For 6 crystals that contain palladium we calculated the density of states near the Fermi level, net spin moment per atom and degree of spin polarisation near the Fermi level with WC, using FLEUR MaX-R8.1, and the results are collected in the table below. Before the calculations, the structures were relaxed with a different method, PBEsol.

```
crystal            DOS within 0.2 eV of the Fermi level (states/eV per atom)  net moment per atom (μB)  degree of spin polarisation (%)
Fe2CoPd (Pmmm)                                                          1.02                       1.8                             67.3
Fe2CoPd (I4/mmm)                                                        0.93                       1.8                             58.2
FeCo2Pd (P4/mmm)                                                        0.91                       1.6                             64.0
Fe2Ni4PdPt (Pmmm)                                                       0.80                       1.2                             61.2
CoNi2Pd (R3m)                                                           1.26                       0.8                             70.6
Ni2Pd (CdI2 type)                                                       1.64                       0.6                             76.9
```

Ni2Pd stands out with the highest degree of spin polarisation near the Fermi level, 76.9 %, whereas the lowest value, 58.2 %, is found for Fe2CoPd (I4/mmm). As a rule, though not in every case, the crystals with a higher density of states near the Fermi level are also those with a higher degree of spin polarisation near the Fermi level. A counterexample is Fe2CoPd (I4/mmm), whose density of states near the Fermi level (0.93 states/eV per atom) is higher than that of FeCo2Pd (0.91 states/eV per atom) but whose degree of spin polarisation near the Fermi level (58.2 %) is lower than the value for FeCo2Pd (64.0 %). Taken as a group, the 3 crystals that contain nickel average 69.6 % in degree of spin polarisation near the Fermi level, against 63.2 % for all other entries.